The table collects the calculated electron affinity, minimum direct gap and ionisation energy of 14 films that contain selenium, obtained with LDA as implemented in VASP. The geometries used here had been obtained beforehand by relaxation with PBEsol.

```
crystal            crystal structure                     film  electron affinity (eV)  minimum direct gap (eV)  ionisation energy (eV)
Hg6Te5Se(010)                     Cm                   13.7 Å                    4.88                     0.17                    5.05
Hg2TeSe(110)                  Pmc2_1                   11.6 Å                    4.97                     0.28                    5.25
ScBSe3(100)                    I-4m2                    3.6 Å                    4.88                     0.42                    5.30
GaCu2BSe4(100)                   I-4                   10.8 Å                    5.26                     0.42                    5.51
MgGeSe3(11-20)                   R3c                   13.2 Å                    5.60                     0.52                    6.11
Sc2GeTe2Se2(100)                Imm2                    8.4 Å                    4.36                     0.55                    4.76
SnPb4Se5(110)                 I4/mmm                   12.1 Å                    3.86                     0.61                    4.45
HgSe(10-10)                   P3_121                    6.1 Å                    4.83                     0.71                    5.53
Ge3TeSeS(11-20)                 P3m1                    4.0 Å                    4.16                     0.91                    4.98
Pb3SeS2(010)                    Immm                    6.0 Å                    3.31                     1.29                    4.60
Pb2SeS(11-20)                   P3m1                    4.2 Å                    3.79                     1.49                    4.99
Th5Si5Se4O16(110)                  –  13 Å, Se at the surface                    4.16                     1.50                    5.66
ZnSe(10-10)                 wurtzite                   13.8 Å                    4.33                     1.51                    5.84
SrSe(110)                  rock salt                   19.7 Å                    2.72                     1.65                    4.35
```

Values of the ionisation energy range from 4.35 eV for SrSe(110) to 6.11 eV for MgGeSe3(11-20). In most cases, the ionisation energy is higher where the electron affinity is larger. The tendency does not hold for Hg6Te5Se(010) and Th5Si5Se4O16(110). With an electron affinity of 4.88 eV, Hg6Te5Se(010) exceeds Th5Si5Se4O16(110) (4.16 eV), but its ionisation energy, 5.05 eV, is lower than that of Th5Si5Se4O16(110), 5.66 eV. In the comparison of Hg2TeSe(110) with ZnSe(10-10), a similar deviation is observed. The larger electron affinity is found for Hg2TeSe(110), with 4.97 eV against 4.33 eV, while the ionisation energy of Hg2TeSe(110), 5.25 eV, is lower than the 5.84 eV calculated for ZnSe(10-10). For the remaining crystals the mean ionisation energy is 5.30 eV, whereas for the 3 crystals that contain lead it is 4.68 eV.